### Crystals that contain oxygen: minimum direct gaps

We report here the minimum direct gaps of 11 crystals that contain oxygen, as calculated at the TPSS level in VASP. The crystal structures used in these calculations had previously been relaxed with PBEsol. The mean atomic mass is not a calculated quantity but follows directly from the chemical formula.

| crystal | structure | minimum direct gap (eV) | mean atomic mass (u) |
|---|---|---|---|
| Mg2SiO4 | spinel | 5.13 | 20.1 |
| ZrHfO4 | I4_1/a | 4.44 | 55.6 |
| Ti2SnO6 | C2 | 3.83 | 34.5 |
| LuNbO4 | P2/c | 3.66 | 55.3 |
| Nb2O5 | P2/m | 2.65 | 38.0 |
| Sr2TiSnO6 | P4/mmm | 2.48 | 43.8 |
| LuNbO4 | P-4m2 | 2.08 | 55.3 |
| Zn3BeO4 | I-42m | 1.63 | 33.6 |
| SrSc2ZrO6 | P4/mmm | 1.51 | 36.5 |
| Mg2HfTiO6 | P4/mmm | 1.27 | 37.1 |
| TaVO5 | I4mm | 0.22 | 44.6 |

No clear relationship between the minimum direct gap and the mean atomic mass is apparent in this table. Values of the minimum direct gap range from 0.22 eV for TaVO5 to 5.13 eV for Mg2SiO4.